### Density of states at the Fermi level and Fermi velocity of crystals of three elements

The rows hold 20 crystals of three elements. Their density of states at the Fermi level and Fermi velocity are calculated values, obtained with PBEsol in VASP 6.6.1. Mean atomic masses follow from the formulas. They are not results of the calculations.

| crystal | structure | mean atomic mass (u) | DOS at the Fermi level (states/eV per atom) | mean Fermi velocity (×10⁵ m/s) |
|---|---|---|---|---|
| HgSnPb2 | Cm | 183.42 | 0.496 | 10.4 |
| Au2HgN | P4/mmm | 152.13 | 0.214 | 5.9 |
| LiTa2Mo | Heusler | 116.20 | 0.835 | 4.1 |
| CuIrMo2 | Pmm2 | 111.92 | 0.696 | 4.0 |
| Zn2AgAu | P4/mmm | 108.90 | 0.232 | 14.1 |
| TiTaRu2 | Heusler | 107.74 | 0.843 | 3.5 |
| TaAl2Ir | I-4m2 | 106.78 | 0.570 | 3.5 |
| HfNbNi2 | P4/mmm | 97.20 | 1.039 | 3.5 |
| Mg2AgAu | P4/mmm | 88.36 | 0.269 | 12.2 |
| HfVNi2 | P4/mmm | 86.70 | 1.393 | 2.5 |
| MgFeTe2 | P-4m2 | 83.84 | 1.567 | 0.7 |
| NiPdGe2 | P4mm | 77.59 | 0.295 | 6.6 |
| TaNbN2 | P-6m2 | 75.47 | 0.191 | 4.6 |
| LuNbC2 | R-3m | 72.97 | 0.167 | 5.3 |
| ErZrC2 | R-3m | 70.63 | 1.865 | 1.3 |
| In2CS | R-3m | 68.43 | 0.252 | 6.0 |
| LaNbC2 | R-3m | 63.96 | 0.258 | 4.5 |
| VCoCu | Imm2 | 57.81 | 0.731 | 3.3 |
| Al2NiRu | P4/mmm | 53.43 | 0.349 | 5.4 |
| ScBAs2 | P3m1 | 51.40 | 0.651 | 2.6 |

ErZrC2 has the highest density of states at the Fermi level in the table, 1.865 states/eV per atom. LuNbC2 has the lowest density of states at the Fermi level, 0.167 states/eV per atom. Where the density of states at the Fermi level is higher, the Fermi velocity is mostly lower. HgSnPb2 breaks the tendency. With 0.496 states/eV per atom, its density of states at the Fermi level is higher than the 0.191 states/eV per atom of TaNbN2. Its Fermi velocity of 10.4 ×10⁵ m/s is higher than the 4.6 ×10⁵ m/s of TaNbN2. Mg2AgAu and LuNbC2 likewise go against the tendency. With 0.269 states/eV per atom, Mg2AgAu has the higher density of states at the Fermi level of the two. LuNbC2 has 0.167 states/eV per atom. Yet the Fermi velocity of Mg2AgAu, 12.2 ×10⁵ m/s, is higher than that of LuNbC2, 5.3 ×10⁵ m/s. The crystals that contain gold, 3 of them, have a mean density of states at the Fermi level of 0.238 states/eV per atom. For those that do not, it is 0.718 states/eV per atom.